We calculated the change in volume per atom and distance to the site's neighbours of 9 point defects in crystals that contain nitrogen with PET-MAD-S 1.6, using UPET, and list them in the table.

```
crystal      crystal structure                                              defect  change in volume (%)  mean distance to neighbours (Å)
Ti12AlIn3N4              Im-3m                                             12.5% C                  0.35                            2.086
NbN                    WC type                                            5.56% Zn                 −0.95                            2.267
Hf5TiN6                 P4/mmm                                              10% Zr                  0.36                            2.271
Ta3Nb3V2N8                P3m1                                             12.5% B                  2.12                            2.295
Hf3CN2                   P-3m1  16.7% Zr, +0.8% biaxial strain in the (0001) plane                  0.37                            2.304
MoN                    WC type                          As-doped, cell of 36 atoms                  3.63                            2.408
TaBiSN2                  P-6m2                                            16.7% Pb                  0.95                            2.436
HfTi2N3                  P-3m1                                            8.33% Se                  6.17                            2.454
Mn3IrN                   Pm-3m                                              25% Pb                  4.00                            2.844
```

Among these crystals, NbN with 5.56% Zn has the smallest change in volume per atom, −0.95 %, and HfTi2N3 with 8.33% Se the largest, 6.17 %. The distance to the site's neighbours and the change in volume per atom largely go together: a larger distance to the site's neighbours usually comes with a larger change in volume per atom.

One exception is NbN with 5.56% Zn, which has a larger distance to the site's neighbours than Ti12AlIn3N4 with 12.5% C (2.267 Å against 2.086 Å) but a smaller change in volume per atom (−0.95 % against 0.35 %). TaBiSN2 with 16.7% Pb and HfTi2N3 with 8.33% Se have nearly the same distance to the site's neighbours, 2.436 Å and 2.454 Å, but clearly different changes in volume per atom, 0.95 % and 6.17 %.